# Point defects in crystals that contain phosphorus: calculated defect formation energy and maximum shift of a host atom

In what follows, 8 point defects in crystals that contain phosphorus are compared by their defect formation energy and maximum shift of a host atom, all calculated with SevenNet-0 in SevenNet.

```
crystal    crystal structure                                                               defect  defect formation energy (eV)  max. shift of a host atom (Å)
CsP2H5O8                 P-1                            O vacancy (site 7 of 8), cell of 31 atoms                          3.48                            1.0
Al2AsP                   R3m                                    As interstitial, cell of 29 atoms                          2.56                            1.0
AlGaAsP                 P3m1                                    As interstitial, cell of 37 atoms                          2.25                            1.0
Y2PCl3                P4/mmm                                    Cl interstitial, cell of 25 atoms                         -0.36                            0.4
Na3InP2O8               C2/m                                    He interstitial, cell of 43 atoms                          0.62                            0.2
BP                  wurtzite                                    B-on-P antisite, cell of 36 atoms                          1.01                            0.1
Ga2AsP                  P3m1                     Ga-on-P antisite (site 2 of 3), cell of 36 atoms                          1.39                            0.1
NbP                   I4_1md  Nb vacancy, +1% biaxial strain in the (001) plane, cell of 35 atoms                          0.31                            0.0
```

As a rule, the defect formation energy tends to be higher where the maximum shift of a host atom is larger. For the Cl interstitial in Y2PCl3, the maximum shift of a host atom of 0.4 Å exceeds the 0.1 Å of the B-on-P antisite in BP, yet its defect formation energy is lower, -0.36 eV against 1.01 eV, contrary to the trend. Defect energies refer to neutral defects, with atoms exchanged with the pure elements.